Here we present band gap, lattice parameter b and lattice parameter a for 9 crystals of space group Cmm2 that contain sulfur, all calculated with PBE in GPAW.

| crystal | band gap (eV) | b (Å) | a (Å) |
|---|---|---|---|
| Rb2K2SeS4 | 1.415 | 9.5252 | 9.36 |
| CdHg3Te2S2 | 0.000 | 8.9364 | 8.93 |
| ZnCd3Te2S2 | 0.508 | 8.7564 | 8.65 |
| TaAg3Te2S2 | 1.363 | 9.2547 | 8.54 |
| ZrHfTi2S8 | 0.151 | 8.5043 | 8.50 |
| TaCuAg2Te2S2 | 1.421 | 9.1686 | 8.48 |
| Zn3CdSe2S2 | 1.176 | 8.0842 | 8.04 |
| TaCu3Te2S2 | 1.247 | 8.4023 | 8.02 |
| In8Te6SeS | 0.000 | 12.0338 | 7.10 |

For the 3 crystals that contain tantalum, the band gap averages 1.344 eV. The other crystals average 0.542 eV. In this table, the band gap and the lattice parameter a show no clear relation. As is usual for PBE, the band gaps are expected to be smaller than measured.